VASP 6.6.1 calculations with PBE gave the maximum gap near the Fermi level and defect formation energy of the 10 point defects in crystals that contain aluminium set out in the table.

<table>
<tr><th>crystal</th><th>crystal structure</th><th>defect</th><th>max. gap near the Fermi level (eV)</th><th>defect formation energy (eV)</th></tr>
<tr><td>ScAl2InN4</td><td>R3m</td><td>In-on-Sc antisite, cell of 32 atoms</td><td>1.8</td><td>4.7</td></tr>
<tr><td>AlGaO3</td><td>R32</td><td>O vacancy (site 2 of 2), cell of 39 atoms</td><td>3.1</td><td>4.7</td></tr>
<tr><td>Al3Ga2InN6</td><td>Cm</td><td>N vacancy (site 3 of 6), cell of 23 atoms</td><td>1.7</td><td>4.0</td></tr>
<tr><td>Al2Ga3InN6</td><td>Cm</td><td>N vacancy (next to 1 Al and 3 Ga), cell of 23 atoms</td><td>1.7</td><td>3.7</td></tr>
<tr><td>AlN</td><td>wurtzite</td><td>N vacancy, cell of 47 atoms</td><td>2.9</td><td>3.1</td></tr>
<tr><td>Sc4AlN5</td><td>C2/m</td><td>N vacancy (next to 2 Al and 4 Sc), cell of 29 atoms</td><td>0.5</td><td>3.0</td></tr>
<tr><td>AlGa5As6</td><td>C222</td><td>As vacancy (next to 4 Ga), cell of 23 atoms</td><td>0.4</td><td>3.0</td></tr>
<tr><td>Al2Os</td><td>I4/mmm</td><td>Os vacancy, −1.6% biaxial strain in the (001) plane, cell of 26 atoms</td><td>0.2</td><td>2.6</td></tr>
<tr><td>Al3Ga2As2P3</td><td>Cm</td><td>P-on-Ga antisite (next to 3 As and 1 P), cell of 30 atoms</td><td>0.8</td><td>2.5</td></tr>
<tr><td>AlGaIn2N4</td><td>I-42m</td><td>Ga-on-Al antisite, cell of 32 atoms</td><td>0.6</td><td>1.8</td></tr>
</table>

Of the crystals listed, the O vacancy in AlGaO3 has the largest maximum gap near the Fermi level, at 3.1 eV, whilst the Os vacancy in Al2Os has the smallest, at 0.2 eV. Taken across the table, the crystals with the higher defect formation energy mostly show the larger maximum gap near the Fermi level too. It does not hold for the As vacancy in AlGa5As6 against the P-on-Ga antisite in Al3Ga2As2P3: defect formation energy 3.0 eV against 2.5 eV, but maximum gap near the Fermi level 0.4 eV against 0.8 eV, so the maximum gap near the Fermi level of the As vacancy in AlGa5As6 is smaller. For the defect energies, atoms are exchanged with the pure elements, and the defects carry no charge.